## Calculated mean nearest-neighbour distance, shear modulus and density for crystals that contain germanium

Using SevenNet 0.13.0 with SevenNet-l3i5, we obtained the mean nearest-neighbour distance, shear modulus and density of 21 crystals that contain germanium, listed in the table below.

<table>
<tr><th>crystal</th><th>structure</th><th>mean nearest-neighbour distance (Å)</th><th>shear modulus (GPa)</th><th>density (g/cm³)</th></tr>
<tr><td>SiGeSnN4</td><td>I2_12_12_1</td><td>1.817</td><td>78</td><td>5.359</td></tr>
<tr><td>LiTaGeO5</td><td>Pnma</td><td>1.825</td><td>49</td><td>5.599</td></tr>
<tr><td>ZrSiGe2O8</td><td>Pmmm</td><td>1.895</td><td>108</td><td>5.239</td></tr>
<tr><td>Si8Ge3C5</td><td>Pm</td><td>1.925</td><td>52</td><td>3.741</td></tr>
<tr><td>GeTeO4</td><td>Cmmm</td><td>1.977</td><td>74</td><td>6.064</td></tr>
<tr><td>Na2ZnGeO4</td><td>C2/m</td><td>2.074</td><td>56</td><td>4.743</td></tr>
<tr><td>CoNi3Si3Ge</td><td>Pm</td><td>2.299</td><td>43</td><td>6.564</td></tr>
<tr><td>Ni6Pd2Si3Ge</td><td>Pm</td><td>2.325</td><td>36</td><td>8.152</td></tr>
<tr><td>CoNiSiGe</td><td>P2_1</td><td>2.362</td><td>48</td><td>7.608</td></tr>
<tr><td>Si7Ge</td><td>P-43m</td><td>2.376</td><td>46</td><td>2.687</td></tr>
<tr><td>MnFeGe2</td><td>P2_1</td><td>2.401</td><td>51</td><td>8.175</td></tr>
<tr><td>NiPdSiGe</td><td>Pmn2_1</td><td>2.402</td><td>34</td><td>7.674</td></tr>
<tr><td>Ni2Pd2SiGe</td><td>P-6</td><td>2.405</td><td>40</td><td>8.992</td></tr>
<tr><td>Mn8Ru4Si3Ge</td><td>P-43m</td><td>2.507</td><td>42</td><td>8.412</td></tr>
<tr><td>PdPt3Ge4</td><td>Pm</td><td>2.514</td><td>25</td><td>12.075</td></tr>
<tr><td>YCu2SiGe</td><td>I4mm</td><td>2.518</td><td>47</td><td>6.411</td></tr>
<tr><td>Pt4Si3Ge5</td><td>P-43m</td><td>2.547</td><td>10</td><td>9.800</td></tr>
<tr><td>ScTaSiGe</td><td>Pmc2_1</td><td>2.579</td><td>52</td><td>7.954</td></tr>
<tr><td>Pd3PtGe2Sn2</td><td>Pm</td><td>2.616</td><td>20</td><td>10.103</td></tr>
<tr><td>WMo2Si2Ge4</td><td>C2/m</td><td>2.666</td><td>80</td><td>8.959</td></tr>
<tr><td>Ge3Bi2Te3Se3</td><td>C2/m</td><td>2.895</td><td>19</td><td>6.527</td></tr>
</table>

No crystal in the table exceeds the density of PdPt3Ge4, and none falls below that of Si7Ge. As the mean nearest-neighbour distance grows, the density tends to grow with it, though not in every case. Ge3Bi2Te3Se3 and Ni2Pd2SiGe go against this tendency. Ge3Bi2Te3Se3 has the larger mean nearest-neighbour distance (2.895 Å against 2.405 Å), yet its density, 6.527 g/cm³, is lower than that of Ni2Pd2SiGe, 8.992 g/cm³. Si7Ge and NiPdSiGe have nearly the same mean nearest-neighbour distance, 2.376 Å and 2.402 Å, but clearly different densities, 2.687 g/cm³ and 7.674 g/cm³.